### Results for point defects in crystals that contain nickel: change in volume per atom and distance to the site's neighbours

We calculated the change in volume per atom and distance to the site's neighbours of 12 point defects in crystals that contain nickel with PBEsol, using SIESTA 5.4.2. The values are collected below.

```
crystal    crystal structure                                            defect  change in volume (%)  mean distance to neighbours (Å)
Li2InNi                F-43m                                            25% Co                  0.27                             2.66
Ta2Ni                 I4/mcm                                            25% Co                 −0.18                             2.56
NiAs2                   Pnnm                                          12.5% Al                  2.91                             2.52
CoNi4Si10               Immm                                             5% In                  2.36                             2.63
NiS                      R3m                                          16.7% Cu                  2.21                             2.41
NiSi2               fluorite                        Sc-doped, cell of 24 atoms                  4.96                             2.59
Ti4NiRu5              P4/mmm                                            20% Fe                 −1.60                             2.71
Ni3Pt                   Cmmm                                          16.7% Cu                  0.82                             2.56
Ni3PdSi4                  Pm                                          16.7% Pt                  3.32                             2.60
FeNi                  P4/mmm  25% Pt, +0.75% biaxial strain in the (001) plane                  4.89                             2.53
Ni3S4                  Fd-3m                                          8.33% Fe                 −0.62                             2.09
NiS2                    Pa-3                                          12.5% Sn                  6.18                             2.61
```

The distance to the site's neighbours is largest for Ti4NiRu5 with 20% Fe and smallest for Ni3S4 with 8.33% Fe, with values of 2.71 Å and 2.09 Å. Knowing the distance to the site's neighbours of a crystal in this table says little about its change in volume per atom. The 3 crystals that contain sulfur have a mean distance to the site's neighbours of 2.37 Å, the others one of 2.60 Å.